Computed longitudinal speed of sound and minimum direct gap of crystals that contain oxygen

Using VASP and SG4, we determined the longitudinal speed of sound and minimum direct gap of 8 crystals that contain oxygen. The table summarizes these results.

```json
[
  {"crystal": "SnO2", "structure": "rutile", "longitudinal speed of sound (km/s)": 6.691, "minimum direct gap (eV)": 0.916},
  {"crystal": "SrGeO3", "structure": "cubic perovskite", "longitudinal speed of sound (km/s)": 7.442, "minimum direct gap (eV)": 0.991},
  {"crystal": "SnO2", "structure": "Pbca", "longitudinal speed of sound (km/s)": 6.301, "minimum direct gap (eV)": 1.209},
  {"crystal": "SnO2", "structure": "I4_1/amd", "longitudinal speed of sound (km/s)": 5.995, "minimum direct gap (eV)": 1.912},
  {"crystal": "CaGeO3", "structure": "cubic perovskite", "longitudinal speed of sound (km/s)": 8.362, "minimum direct gap (eV)": 1.933},
  {"crystal": "Ba2Cu2O3", "structure": "C2/m", "longitudinal speed of sound (km/s)": 3.723, "minimum direct gap (eV)": 1.990},
  {"crystal": "BaZrO3", "structure": "cubic perovskite", "longitudinal speed of sound (km/s)": 6.823, "minimum direct gap (eV)": 3.373},
  {"crystal": "Ca2MgO3", "structure": "P-3m1", "longitudinal speed of sound (km/s)": 8.151, "minimum direct gap (eV)": 4.253}
]
```

The values gave no indication of a clear link between the minimum direct gap and the longitudinal speed of sound. The longitudinal speed of sound ranged from 3.723 km/s for Ba2Cu2O3 to 8.362 km/s for CaGeO3.